## Table of minimum direct gaps for crystals that contain tungsten

For 6 crystals that contain tungsten, the minimum direct gaps were computed with MS2, using VASP. The results are given in the table. We took the structures as relaxed with PBEsol and did not relax them again. The mean atomic mass is included for reference. It is fixed by the formula, not computed.

\begin{tabular}{lrr}
\hline
crystal & minimum direct gap (eV) & mean atomic mass (u) \\
\hline
WMoO6 (P4/nmm) & 0.268 & 47 \\
Ba2ZnWO6 (Fm-3m) & 3.308 & 62 \\
WS3 (P4/ncc) & 0.994 & 70 \\
W2MoTeO12 (Pmmm) & 0.446 & 49 \\
W2MoO9 (Cmmm) & 1.153 & 51 \\
WPbO4 (I4\_1/a) & 3.262 & 76 \\
\hline
\end{tabular}

Crystals with a higher mean atomic mass mostly have a larger minimum direct gap as well, though this is a tendency and not a strict rule. The trend does not hold for WS3 and Ba2ZnWO6. The mean atomic mass is 70 u for WS3 and 62 u for Ba2ZnWO6, while the minimum direct gap is 0.994 eV and 3.308 eV respectively, so the minimum direct gap of WS3 is smaller. The minimum direct gap ranges from 0.268 eV for WMoO6 to 3.308 eV for Ba2ZnWO6.